# Films with (11-20) faces that contain phosphorus: minimum direct gap, surface energy and electron affinity

The table lists minimum direct gap, surface energy and electron affinity for 15 films with (11-20) faces that contain phosphorus, calculated with r2SCAN in VASP.

| crystal | crystal structure | film | minimum direct gap (eV) | surface energy (J/m²) | electron affinity (eV) |
|---|---|---|---|---|---|
| Al5SbAs3P(11-20) | R3m | 6.1 Å | 0.375 | 0.831 | 4.97 |
| Al3GaInP5(11-20) | R3m | 5.9 Å | 0.842 | 0.966 | 4.92 |
| B3AsP2(11-20) | P3m1 | 9.8 Å | 1.075 | 1.839 | 4.91 |
| GaP(11-20) | wurtzite | 5.7 Å | 1.731 | 0.867 | 4.53 |
| In5P3N2(11-20) | R3m | 5.8 Å | 0.832 | 0.696 | 4.48 |
| B2PN(11-20) | R3m | 8.6 Å | 1.339 | 0.461 | 4.43 |
| In2SbP(11-20) | P3m1 | 6.7 Å | 1.331 | 0.453 | 4.29 |
| Al2AsP(11-20) | R3m | 7.9 Å | 1.900 | 0.923 | 4.20 |
| AlGa2AsP2(11-20) | P3m1 | 7.9 Å | 1.787 | 0.867 | 4.11 |
| Cd2PCl(11-20) | P3m1 | 6.4 Å | 1.440 | 0.290 | 4.10 |
| In3AsP2(11-20) | P3m1 | 8.4 Å | 1.458 | 0.644 | 3.89 |
| Ga2In3As3P2(11-20) | R3m | 8.2 Å | 1.497 | 0.593 | 3.83 |
| AlGa4P5(11-20) | R3m | 3.8 Å | 2.465 | 0.737 | 3.67 |
| Al2SbP(11-20) | R3m | 4.1 Å | 2.221 | 0.551 | 3.61 |
| In5Sb2AsP2(11-20) | R3m | 4.4 Å | 1.919 | 0.404 | 3.56 |

In electron affinity, the table spans from In5Sb2AsP2(11-20), at 3.56 eV, up to Al5SbAs3P(11-20), at 4.97 eV. Crystals with a larger electron affinity tend to have a smaller minimum direct gap, though not in every case. The comparison of GaP(11-20) with In2SbP(11-20) runs against the tendency: the electron affinity of GaP(11-20) is larger (4.53 eV against 4.29 eV), whereas its minimum direct gap is larger (1.731 eV against 1.331 eV). With electron affinities of 4.53 eV and 4.48 eV, GaP(11-20) and In5P3N2(11-20) are almost alike in this respect, but the minimum direct gap is 1.731 eV for GaP(11-20) and 0.832 eV for In5P3N2(11-20).